### Band gaps: results for crystals of two elements

For 9 crystals of two elements, band gaps were calculated with RPBE+D3(BJ) using PySCF 2.15.1. The results are listed below. Before the calculations, each structure was relaxed with PBE. The mean atomic mass is not a calculated result. It follows from the formula.

\begin{tabular}{lrrr}
\hline
crystal & structure & band gap (eV) & mean atomic mass (u) \\
\hline
AlN & wurtzite & 4.234 & 20.49 \\
AlSb & zinc blende & 1.282 & 74.37 \\
AlAs & zinc blende & 1.792 & 50.95 \\
ZnTe & zinc blende & 1.229 & 96.49 \\
InP & zinc blende & 0.542 & 72.90 \\
GaN & wurtzite & 1.783 & 41.87 \\
InN & wurtzite & 0.000 & 64.41 \\
HgTe & zinc blende & 0.000 & 164.09 \\
Si3N4 & P6\_3/m & 4.227 & 20.04 \\
\hline
\end{tabular}

Band gap generally runs against mean atomic mass: crystals whose mean atomic mass is higher mostly have a smaller band gap. ZnTe and InN run against this tendency. ZnTe has the higher mean atomic mass, 96.49 u against 64.41 u, yet its band gap is larger: 1.229 eV against 0.000 eV. Mean band gap is 2.561 eV for the 4 crystals that contain nitrogen and 0.969 eV for the rest. Replacing one element by the next heavier one in its group lowers band gap each time: AlN 4.234 eV, GaN 1.783 eV, InN 0.000 eV.